## Computed product of resistivity and mean free path, Poisson's ratio, Drude plasma energy and maximum zone-centre phonon frequency without LO shift for crystals of two elements

The table gives the product of resistivity and mean free path, Poisson's ratio, Drude plasma energy and maximum zone-centre phonon frequency without LO shift calculated for 6 crystals of two elements. The calculations were performed with VASP 6.6.1 at the LDA level.

| crystal | structure | resistivity × mean free path (×10⁻¹⁶ Ω m²) | Poisson's ratio | Drude plasma energy (eV) | max. phonon at Γ, no LO shift (cm⁻¹) |
|---|---|---|---|---|---|
| NbC | rock salt | 7.10 | 0.221 | 7.5 | 551.58 |
| ZrN | rock salt | 6.47 | 0.252 | 9.0 | 512.37 |
| ScS | rock salt | 8.35 | 0.271 | 6.9 | 337.97 |
| LiAg | CsCl type | 8.84 | 0.371 | 7.9 | 355.61 |
| AlCo | CsCl type | 16.14 | 0.252 | 4.2 | 346.87 |
| MgSc | CsCl type | 9.75 | 0.273 | 4.2 | 272.08 |

The maximum zone-centre phonon frequency without LO shift ranges from 272.08 cm⁻¹ for MgSc to 551.58 cm⁻¹ for NbC. A tendency for the maximum zone-centre phonon frequency without LO shift to be higher in crystals whose Drude plasma energy is higher can be seen in the table. This tendency does not hold for ZrN and NbC. Although ZrN has the higher Drude plasma energy of the two (9.0 eV against 7.5 eV), its maximum zone-centre phonon frequency without LO shift, 512.37 cm⁻¹, is lower than that of NbC, 551.58 cm⁻¹. When the crystals are grouped, the 3 that have the rock-salt structure show a mean maximum zone-centre phonon frequency without LO shift of 467.31 cm⁻¹, while the remainder show 324.85 cm⁻¹.